Computed values of maximum atomic spin moments for crystals that contain calcium

I used VASP with r2SCAN to calculate the maximum atomic spin moments for 9 crystals that contain calcium. The table gives the values I obtained. For the geometry of each crystal I used structures relaxed earlier with PBE+U. I did not calculate the mean atomic mass, since it can be worked out from the chemical formula alone.

| crystal | structure | max. spin moment of an atom (μB) | mean atomic mass (u) |
|---|---|---|---|
| CaCoSiO4 | Pnma | 2.70 | 27 |
| CaCo2F8 | I4/mmm | 3.15 | 28 |
| Ca5V5O14 | P1 | 2.03 | 28 |
| Ca4Co3F14 | P-62m | 2.74 | 29 |
| CaScMnO4 | P2_12_12_1 | 3.68 | 29 |
| Ca2YFe3O8 | P4/mmm | 3.93 | 33 |
| SrCaNi2O4 | Pmmm | 1.30 | 39 |
| Ca3MnPtO6 | R-3c | 4.48 | 42 |
| Ba3CaCr4O12 | P1 | 2.09 | 43 |

At the top of the range for maximum atomic spin moment is Ca3MnPtO6 with 4.48 μB, and at the bottom is SrCaNi2O4 with 1.30 μB. As far as this table shows, the maximum atomic spin moment does not follow the mean atomic mass in any obvious way.